# Distance to the site's neighbours and change in volume per atom for a set of barium-doped crystals

Listed below are 9 barium-doped crystals together with their distance to the site's neighbours and change in volume per atom, as calculated in SevenNet at the SevenNet-0 level.

```
crystal    crystal structure                                                             defect  mean distance to neighbours (Å)  change in volume (%)
Cs2TeCl6               Fm-3m                                         Ba-doped, cell of 36 atoms                             3.53                  -2.8
YTaO4                   C2/c                                         Ba-doped, cell of 24 atoms                             2.64                   7.2
YNbNi2Sn2                R3m                                         Ba-doped, cell of 24 atoms                             3.15                   3.9
CsCdF3      cubic perovskite                                         Ba-doped, cell of 40 atoms                             3.00                  -0.5
SrCuO2                  Cmcm                                         Ba-doped, cell of 32 atoms                             2.74                   2.0
LaMnSi2                 Cmcm  Ba-doped, −1% biaxial strain in the (010) plane, cell of 32 atoms                             3.28                   1.4
CaWO4                 I4_1/a                                         Ba-doped, cell of 24 atoms                             2.69                   7.5
KLiTa2O6                  R3                                         Ba-doped, cell of 40 atoms                             2.83                   2.0
SrPt3P                P4/nmm                                         Ba-doped, cell of 30 atoms                             3.42                   1.9
```

Of the crystals listed, Ba-doped Cs2TeCl6 has the largest distance to the site's neighbours (3.53 Å) and Ba-doped YTaO4 the smallest (2.64 Å). There is a tendency, rather than a strict rule, for a larger distance to the site's neighbours to accompany a smaller change in volume per atom. The trend does not hold for Ba-doped SrPt3P and Ba-doped CsCdF3. Although the distance to the site's neighbours of Ba-doped SrPt3P is larger (3.42 Å against 3.00 Å), its change in volume per atom of 1.9 % is larger than the -0.5 % of Ba-doped CsCdF3. Averaged over the 4 crystals that contain oxygen, the distance to the site's neighbours is 2.73 Å. For the remaining crystals it is 3.28 Å.